Calculated Young's modulus, transverse speed of sound and longitudinal speed of sound for crystals that contain hydrogen

Below you'll find the Young's modulus, transverse speed of sound and longitudinal speed of sound of 7 crystals that contain hydrogen. Everything was calculated in CP2K at the PBEsol level.

| crystal | structure | Young's modulus (GPa) | transverse speed of sound (km/s) | longitudinal speed of sound (km/s) |
|---|---|---|---|---|
| KHCl2 | I4/mcm | 22.6 | 2.13 | 3.7 |
| CaLiH3 | cubic perovskite | 124.8 | 5.62 | 8.4 |
| SrAlSiH | P3m1 | 103.4 | 3.69 | 5.9 |
| SrAlGeH | P3m1 | 95.2 | 3.17 | 5.1 |
| CaScGeH | P-6m2 | 68.0 | 2.76 | 5.2 |
| KHBr2 | I4/mcm | 19.0 | 1.58 | 2.8 |
| SrAlSnH | P3m1 | 76.3 | 2.71 | 4.4 |

The highest Young's modulus in the table belongs to CaLiH3, at 124.8 GPa, and the lowest to KHBr2, at 19.0 GPa. Roughly speaking, crystals with a higher Young's modulus tend to have a higher transverse speed of sound too. One exception is SrAlSnH against CaScGeH: SrAlSnH has the higher Young's modulus (76.3 GPa versus 68.0 GPa), but its transverse speed of sound is lower, 2.71 km/s versus 2.76 km/s. In the series SrAlSiH 103.4 GPa, SrAlGeH 95.2 GPa, SrAlSnH 76.3 GPa, one element moves down its group, and Young's modulus decreases every time.